**Computed values of elastic constant C11 and elastic constant C44 for crystals of space group P-3m1**

Calculations with PET-MAD-S 1.6 in UPET gave the elastic constant C11 and elastic constant C44 of 16 crystals of space group P-3m1, which are collected in this table. The column of mean atomic mass was derived from the formulas alone.

```
crystal     C11 (GPa)  C44 (GPa)  mean atomic mass (u)
In6Au2Sn         67.0        1.6                   134
Cs2LiGaH6        34.6        8.4                    35
LiAl2Cu         142.6        9.3                    31
K2AgBr3          29.6       12.2                    71
Rb4TiPtF12       59.5       15.5                    45
Ba2MgCl6         34.3       16.6                    57
GeSn             72.5       19.7                    96
Sb3Se2S          86.3       19.9                    93
YCd2Ge2         118.0       23.6                    92
GeSn2Te2Se       77.6       40.0                   107
GaIn2H9          90.4       43.0                    26
Ge3TeS2         108.5       53.0                    68
YAl2N3          404.8      137.9                    31
ZrMoN2          379.5      201.2                    54
HfTa5C6         439.3      205.3                    96
SiC5            740.6      283.6                    15
```

The highest elastic constant C44 in the table, 283.6 GPa, was found for SiC5. The lowest, 1.6 GPa, was found for In6Au2Sn. The elastic constant C44 tended to follow the elastic constant C11. Crystals whose elastic constant C11 was higher generally showed a higher elastic constant C44. The tendency did not hold for LiAl2Cu and GeSn2Te2Se. LiAl2Cu had an elastic constant C11 of 142.6 GPa and an elastic constant C44 of 9.3 GPa, while GeSn2Te2Se had 77.6 GPa and 40.0 GPa, so the higher elastic constant C11 came with the lower elastic constant C44.